This table contains change in volume per atom and distance to the site's neighbours of 14 point defects in crystals that contain iridium, computed at the HSE06 level with the unnamed code.

| crystal | crystal structure | defect | change in volume (%) | mean distance to neighbours (Å) |
|---|---|---|---|---|
| Ir3S8 | R-3 | O-doped, cell of 33 atoms | -1.3 | 2.145 |
| BaGa6Ir | P4/mmm | La-doped, cell of 32 atoms | -1.7 | 3.420 |
| IrO2 | rutile | 25% Se | 1.1 | 1.964 |
| Ir | fcc | As-doped, cell of 36 atoms | 0.3 | 2.720 |
| IrSn2 | fluorite | 12.5% Ge | -2.3 | 2.646 |
| Ir3W | P6_3/mmc | Cu-doped, cell of 24 atoms | -0.4 | 2.714 |
| TiIr3 | Cu3Au type | Nb-doped, cell of 32 atoms | 0.5 | 2.724 |
| TaAl4Ir5 | P4/mmm | Nb-doped, cell of 40 atoms | 0.0 | 2.863 |
| Al3Ir | P6_3/mmc | 16.7% Ga | 0.4 | 2.755 |
| Ba2IrO4 | I4/mmm | Fe-doped, cell of 35 atoms | 0.5 | 2.039 |
| IrGe4 | P3_121 | Pt-doped, cell of 30 atoms | 0.3 | 2.599 |
| Ir3Mo | P6_3/mmc | Pt-doped, cell of 24 atoms | 0.3 | 2.734 |
| V3Ir | Pm-3n | Pt-doped, cell of 32 atoms | 0.3 | 2.663 |
| CuIrGeS4 | Imma | Al-doped, cell of 28 atoms | -0.1 | 2.393 |

In these data, the change in volume per atom gives no clear indication of the distance to the site's neighbours. The largest change in volume per atom in the table is found for IrO2 with 25% Se (1.1 %), the smallest for IrSn2 with 12.5% Ge (-2.3 %).